**Computed band gaps for crystals that contain lead**

For 11 crystals that contain lead, the band gaps were calculated with revPBE using GPAW, and the results are collected below. All calculations used structures relaxed beforehand with PBE. The mean atomic mass is taken from the formulas. It is not an output of the calculations.

| crystal | structure | band gap (eV) | mean atomic mass (u) |
|---|---|---|---|
| HgPtPb4 | I422 | 0.000 | 204.08 |
| Pb6Se5S | C2/m | 0.459 | 139.18 |
| Cs2LiPb3I9 | P-3m1 | 1.513 | 135.76 |
| Cs2SnPbI6 | P4/mmm | 0.872 | 135.31 |
| Pb2SeS | R-3m | 0.472 | 131.36 |
| CsPbBr3 | Pnma | 2.968 | 115.96 |
| TaPb2BiO6 | P4/mmm | 0.000 | 90.03 |
| ZrHfPb2O6 | P4mm | 2.273 | 78.01 |
| ZrTiPb2O6 | I4mm | 2.308 | 64.95 |
| BaZr2PbO6 | P4/mmm | 3.282 | 62.30 |
| CaHfTiPbO6 | I-4 | 2.620 | 56.96 |

Averaged over the 3 crystals that contain zirconium, the band gap is 2.621 eV, against 1.113 eV for the rest. The mean atomic mass is usually lower where the band gap is larger. Compared with TaPb2BiO6, Cs2LiPb3I9 has a larger band gap (1.513 eV versus 0.000 eV) and yet a higher mean atomic mass (135.76 u versus 90.03 u). With revPBE, calculated band gaps usually fall short of measurement. The calculations say nothing about whether every one of these crystals can be made. Some are purely hypothetical.